The ionisation energy and surface energy of 6 films with (11-20) faces that contain nitrogen, calculated at the PBEsol level with Quantum ESPRESSO 7.5, are listed in the table.

```
crystal           crystal structure   film  ionisation energy (eV)  surface energy (J/m²)
YScAl2N4(11-20)                R-3m  6.2 Å                   3.572                    2.1
Sc2CuGeN4(11-20)              P-6m2  6.8 Å                   4.010                    0.7
Sc2AlGaN4(11-20)               P3m1  5.0 Å                   4.413                    1.7
CdGeN2(11-20)                  P3m1  8.2 Å                   5.049                    0.7
In3AsPN(11-20)                 P3m1  7.9 Å                   5.128                    0.4
GaInAsN(11-20)                  R3m  3.6 Å                   5.259                    0.1
```

The ionisation energies range from 3.572 eV for YScAl2N4(11-20) to 5.259 eV for GaInAsN(11-20). A higher ionisation energy is generally accompanied by a lower surface energy, although the trend is not strict.

This tendency is not followed by Sc2AlGaN4(11-20) and Sc2CuGeN4(11-20). Although the ionisation energy of Sc2AlGaN4(11-20) is higher (4.413 eV against 4.010 eV), its surface energy of 1.7 J/m² is higher than the 0.7 J/m² of Sc2CuGeN4(11-20). Averaged over the 3 crystals that contain scandium, the ionisation energy amounts to 3.998 eV. The average over the rest of the table is 5.145 eV.